### Crystals of space group I-42d and their elastic constant C13 and bulk modulus

We calculated the elastic constant C13 and bulk modulus of 8 crystals of space group I-42d at the PET-OMAD-S level with UPET. The values are listed in the table below.

```
crystal,C13 (GPa),bulk modulus (GPa)
In2BiAs,34,41.57
BeSnSb2,39,50.25
SiGe2Pb,43,55.09
ZnBi2S4,45,56.83
Be2TeSe,48,67.66
ZnSiAs2,52,71.16
ScInN2,120,135.97
MgGeN2,132,151.06
```

The sequence of the crystals by elastic constant C13 follows that by bulk modulus exactly. Across the table, the bulk modulus is highest for MgGeN2 (151.06 GPa) and lowest for In2BiAs (41.57 GPa).